## Computed values of lattice parameter b, mean nearest-neighbour distance and band gap: crystals of space group P1 that contain lead

Calculations with r2SCAN in VASP gave the lattice parameter b, mean nearest-neighbour distance and band gap shown here for 13 crystals of space group P1 that contain lead. Mean atomic masses are taken from the formulas, not from the calculations.

\begin{tabular}{lrrrr}
\hline
crystal & mean atomic mass (u) & b (Å) & mean nearest-neighbour distance (Å) & band gap (eV) \\
\hline
Zn2CdHg2PbS6 & 87.0 & 6.56 & 2.445 & 1.104 \\
Sn7PbTe4Se2S2 & 110.7 & 8.92 & 2.855 & 0.381 \\
CdPb3Te2SeS & 137.5 & 7.60 & 3.026 & 0.844 \\
Cu2HgPbSeS3 & 88.8 & 6.99 & 2.375 & 0.000 \\
Si3Ge5SnPb & 77.3 & 7.07 & 2.457 & 0.464 \\
Ba4Sn3PbS8 & 85.6 & 6.30 & 2.726 & 1.977 \\
Si3Ge2Sn2PbC4 & 60.2 & 6.17 & 2.063 & 0.000 \\
ZnBePb2As4 & 98.6 & 7.16 & 2.406 & 0.000 \\
Zn2SnPbSb2As2 & 106.3 & 7.54 & 2.577 & 0.000 \\
PtPb3P2 & 146.4 & 6.30 & 2.538 & 0.000 \\
Zn2Pb2SbAsP2 & 100.5 & 5.97 & 2.485 & 0.000 \\
Si3Ge2SnPb2C4 & 67.6 & 6.07 & 2.061 & 0.000 \\
Ba4SnPb3S8 & 96.6 & 6.31 & 2.803 & 1.698 \\
\hline
\end{tabular}

- Across the table, the mean nearest-neighbour distance ranges from 2.061 Å for Si3Ge2SnPb2C4 to 3.026 Å for CdPb3Te2SeS.
- Crystals with a higher mean atomic mass tend to have a larger mean nearest-neighbour distance.
- Against the trend, ZnBePb2As4, although its mean atomic mass (98.6 u) is higher than that of Ba4Sn3PbS8 (85.6 u), has a mean nearest-neighbour distance of 2.406 Å, which is smaller than the 2.726 Å of Ba4Sn3PbS8.
- The comparison of Cu2HgPbSeS3 with Si3Ge5SnPb is also not in line with the tendency: Cu2HgPbSeS3 has the higher mean atomic mass of the two (88.8 u for Cu2HgPbSeS3, 77.3 u for Si3Ge5SnPb), and nevertheless its mean nearest-neighbour distance is smaller (2.375 Å for Cu2HgPbSeS3, 2.457 Å for Si3Ge5SnPb).